We calculated surface energy and mean nearest-neighbour distance for 8 films that contain indium with MACE-MPA-0+D3(BJ). MACE was used for all runs. The results are listed below.

```
crystal            crystal structure    film  surface energy (J/m²)  mean nearest-neighbour distance (Å)
GaInO3(10-10)               P6_3/mmc   5.8 Å                  1.010                               1.9746
ScInO3(100)                     C2/m  23.0 Å                  1.197                               2.0662
ScInN2(11-20)                   R-3m   8.2 Å                  2.288                               2.1908
Ga4InAs2P3(11-20)                R3m   8.0 Å                  0.782                               2.3875
InAgS2(110)                    I-42d   8.2 Å                  0.560                               2.4591
Ga3In2As5(010)                    Cm   6.2 Å                  0.732                               2.4846
InSe(001)                       Pnnm   6.2 Å                  0.645                               2.5934
InSb(110)                zinc blende  13.7 Å                  0.585                               2.8180
```

Crystals with a larger mean nearest-neighbour distance mostly have a lower surface energy. An exception: ScInN2(11-20) has a larger mean nearest-neighbour distance than GaInO3(10-10) (2.1908 Å against 1.9746 Å), yet its surface energy of 2.288 J/m² is higher than the 1.010 J/m² of GaInO3(10-10). Of all crystals listed, ScInN2(11-20) has the highest surface energy (2.288 J/m²) and InAgS2(110) the lowest (0.560 J/m²).